Here 15 crystals that contain copper are set side by side by their minimum optical phonon frequency, Fermi velocity, volume per atom and density of states near the Fermi level. Every value was computed with r2SCAN using the unnamed plane-wave code.

\begin{tabular}{lrrrrr}
\hline
crystal & structure & min. optical phonon at Γ (cm⁻¹) & mean Fermi velocity (×10⁵ m/s) & volume per atom (Å³) & DOS within 0.2 eV of the Fermi level (states/eV per atom) \\
\hline
InNi2Cu & I4/mmm & 146.77 & 6.828 & 12.905 & 0.351 \\
CuS & P4\_2/mmc & 129.70 & 6.288 & 17.840 & 0.386 \\
HfAlCu2 & P4mm & 124.06 & 4.925 & 14.785 & 0.478 \\
CuAgSn & half-Heusler & 116.38 & 12.049 & 19.136 & 0.346 \\
Ta2CuRu & I4/mmm & 112.05 & 4.937 & 15.198 & 0.665 \\
InCu2Sb & P-6m2 & 105.66 & 10.193 & 18.662 & 0.286 \\
CuRu3 & P-6m2 & 100.92 & 5.223 & 13.218 & 0.714 \\
AlCuIr & P3m1 & 94.14 & 5.992 & 13.510 & 0.400 \\
CuPt2 & I4/mmm & 93.53 & 3.698 & 14.066 & 1.154 \\
CuAuSn2 & P-3m1 & 80.71 & 11.833 & 20.639 & 0.307 \\
LaInCu2 & Heusler & 78.86 & 5.865 & 20.116 & 0.366 \\
Cu2PdSn & P-6m2 & 76.56 & 7.858 & 16.741 & 0.437 \\
CuIr3 & P-6m2 & 75.41 & 4.176 & 13.731 & 1.049 \\
TiCuAg & P3m1 & 71.84 & 3.307 & 15.364 & 0.802 \\
CuGeAsTe & R3m & 49.31 & 4.420 & 24.547 & 0.266 \\
\hline
\end{tabular}

The highest density of states near the Fermi level in the table belongs to CuPt2, at 1.154 states/eV per atom, while CuGeAsTe sits at the other end with 0.266 states/eV per atom. In most cases, the crystals with the higher density of states near the Fermi level turn out to be the ones with the lower Fermi velocity. The trend does not always hold. Cu2PdSn has a higher density of states near the Fermi level than CuGeAsTe (0.437 states/eV per atom against 0.266 states/eV per atom), yet its Fermi velocity is higher: 7.858 ×10⁵ m/s compared with 4.420 ×10⁵ m/s. The 3 crystals in the table that contain indium have a mean density of states near the Fermi level of 0.334 states/eV per atom, compared with 0.584 states/eV per atom for the rest.